We calculated the mean nearest-neighbour distance and density of 6 crystals of the CsCl type with PET-OMAD-S in UPET, and the table collects the results. The formula alone fixes the mean atomic mass, so this column is not a calculated result.

```
crystal,mean nearest-neighbour distance (Å),mean atomic mass (u),density (g/cm³)
VMn,2.46,52.94,7.71
NiGe,2.54,65.66,8.62
TiZn,2.68,56.62,6.32
AuPt,2.75,196.03,20.33
CdAu,2.87,154.69,14.08
CaAg,3.15,73.97,5.09
```

The mean nearest-neighbour distance and the mean atomic mass tend to rise together: a larger mean nearest-neighbour distance usually means a higher mean atomic mass. The tendency does not hold for CaAg and AuPt. Although CaAg has the larger mean nearest-neighbour distance, 3.15 Å compared with 2.75 Å, its mean atomic mass of 73.97 u is lower than the 196.03 u of AuPt.